**Crystals with the Heusler structure that contain molybdenum and their calculated lattice parameter a and density**

The entries in the table are the lattice parameter a and density of 6 crystals with the Heusler structure that contain molybdenum, computed with SevenNet-l3i5 in SevenNet 0.13.0.

| crystal | a (Å) | density (g/cm³) |
|---|---|---|
| Ta2OsMo | 6.412 | 16.326 |
| Ta2WMo | 6.477 | 15.684 |
| AlRu2Mo | 6.121 | 9.417 |
| Co2MoSi | 5.812 | 8.183 |
| AlCo2Mo | 5.882 | 7.858 |
| AlFe2Mo | 5.855 | 7.766 |

The lattice parameter a ranges from 5.812 Å for Co2MoSi to 6.477 Å for Ta2WMo. As a rule, though not always, a crystal with a larger lattice parameter a also has a higher density. Ta2WMo and Ta2OsMo show that the rule can fail. The lattice parameter a is larger for Ta2WMo (6.477 Å) than for Ta2OsMo (6.412 Å), whereas the density is lower for Ta2WMo (15.684 g/cm³) than for Ta2OsMo (16.326 g/cm³). The mean lattice parameter a is 5.953 Å for the 3 crystals that contain aluminium and 6.234 Å for all other crystals in the table.